# Calculated formation energy and volume per atom for crystals of space group P6_222

Listed below are 10 crystals of space group P6_222 together with their formation energy and volume per atom, each obtained from a PBEsol calculation in Quantum ESPRESSO 7.5.

| crystal | formation energy (eV/atom) | volume per atom (Å³) |
|---|---|---|
| SnO2 | −1.214 | 22.7 |
| VSn2 | 0.068 | 19.1 |
| CaTeO4 | −1.593 | 18.3 |
| GeO2 | −1.607 | 16.4 |
| TaGe2 | −0.321 | 15.8 |
| TaSi2 | −0.580 | 14.3 |
| SiO2 | −2.869 | 13.7 |
| VSi2 | −0.593 | 12.4 |
| MoC2 | 1.129 | 8.5 |
| CO2 | −0.727 | 8.1 |

The formation energy ranges from −2.869 eV/atom for SiO2 up to 1.129 eV/atom for MoC2. There is no evident trend linking the volume per atom to the formation energy across these entries.